# Progress table: minimum direct gap and mean nearest-neighbour distance of sheets that contain antimony

In this round I calculated minimum direct gap and mean nearest-neighbour distance for 8 sheets that contain antimony using the unnamed plane-wave code with r2SCAN+D3(BJ)-ATM, and I list the values here.

```
crystal	form	minimum direct gap (eV)	mean nearest-neighbour distance (Å)
BiSbTe2Se	single layer	1.165	2.974
YSbTe2Se	single layer	1.410	2.931
ScSbTe3	3 layers	0.926	2.920
Bi2Sb2Te3Se3	3 layers	0.584	2.912
InSbTe2Se	single layer	1.043	2.892
ScSbTe2Se	single layer	1.309	2.848
GeSbTe3	2 layers	0.957	2.655
BiSbS3	3 layers	1.062	2.600
```

- YSbTe2Se comes out with the largest minimum direct gap in the table, 1.410 eV, while the smallest minimum direct gap, 0.584 eV, belongs to Bi2Sb2Te3Se3.
- Knowing the mean nearest-neighbour distance of a crystal here tells me little about its minimum direct gap.
- ScSbTe3 and Bi2Sb2Te3Se3 have nearly the same mean nearest-neighbour distance (2.920 Å and 2.912 Å), yet their minimum direct gap differs clearly, at 0.926 eV against 0.584 eV.